### Calculated ionisation energy and minimum direct gap for films that contain aluminium

Below are the ionisation energy and minimum direct gap of 9 films that contain aluminium, each calculated with AM05 using Quantum ESPRESSO. I used structures that had already been relaxed with PBE.

```
crystal         crystal structure                     film  ionisation energy (eV)  minimum direct gap (eV)
ScAlInN3(001)                   –  13 Å, In at the surface                    3.30                     0.42
Sc2AlN3(001)                 Immm                   18.5 Å                    3.28                     0.66
Al2GaAs2P(010)                 Cm                    6.0 Å                    5.30                     0.66
Al5Sb2As3(110)                  –  10 Å, Sb at the surface                    4.70                     1.05
Al5As3P2(110)                   –   10 Å, P at the surface                    5.36                     1.23
AlAs(110)                       –  10 Å, As at the surface                    5.30                     1.28
Al2InAs2P(100)               Imm2                    8.2 Å                    5.24                     1.53
Al6As5P(10-10)               P31m                   12.0 Å                    5.37                     1.65
AlP(10-10)               wurtzite                   13.5 Å                    5.60                     1.86
```

I find the highest ionisation energy for AlP(10-10) (5.60 eV) and the lowest for Sc2AlN3(001) (3.28 eV). On the whole, the minimum direct gap follows the ionisation energy: a higher ionisation energy mostly comes with a larger minimum direct gap.

Al5As3P2(110) and Al2InAs2P(100) do not fit the tendency. With 5.36 eV against 5.24 eV, Al5As3P2(110) has the higher ionisation energy, while its minimum direct gap of 1.23 eV is smaller than the 1.53 eV of Al2InAs2P(100). Averaged over the 5 crystals that contain phosphorus, the ionisation energy is 5.37 eV, against 4.14 eV for the rest.